Here are the density of states near the Fermi level and degree of spin polarisation near the Fermi level I calculated for 15 crystals of three elements, using PBE as implemented in Elk 10.4.9. For the structures, I took the ones previously relaxed with PBEsol.

| crystal | DOS within 0.2 eV of the Fermi level (states/eV per atom) | degree of spin polarisation (%) |
|---|---|---|
| LaCoO3 (cubic perovskite) | 0.8 | 78 |
| Mn2NiSi (F-43m) | 0.9 | 37 |
| VNiSi (half-Heusler) | 1.3 | 79 |
| Mn2CoO3 (P-3m1) | 0.7 | 6 |
| MnNi2Si (Heusler) | 0.7 | 31 |
| Mn2CoNi (P2/m) | 1.5 | 11 |
| Fe3Co2Ni (P4/mmm) | 1.0 | 73 |
| Y2CoAg (P4/mmm) | 0.7 | 5 |
| AlCo2Ru (Heusler) | 0.7 | 18 |
| ZnCuO2 (R-3m) | 0.5 | 87 |
| TiAl2Co3 (P-3m1) | 0.5 | 72 |
| MnNi2Sn (Heusler) | 0.7 | 28 |
| MnCo2Si (Heusler) | 0.3 | 100 |
| FeRu2Sn (Heusler) | 0.6 | 62 |
| TiTaFe2 (Heusler) | 0.8 | 64 |

I looked for a link between the density of states near the Fermi level and the degree of spin polarisation near the Fermi level, but within this table there is none that stands out. The highest degree of spin polarisation near the Fermi level belongs to MnCo2Si and the lowest degree of spin polarisation near the Fermi level belongs to Y2CoAg, with values of 100 % and 5 %.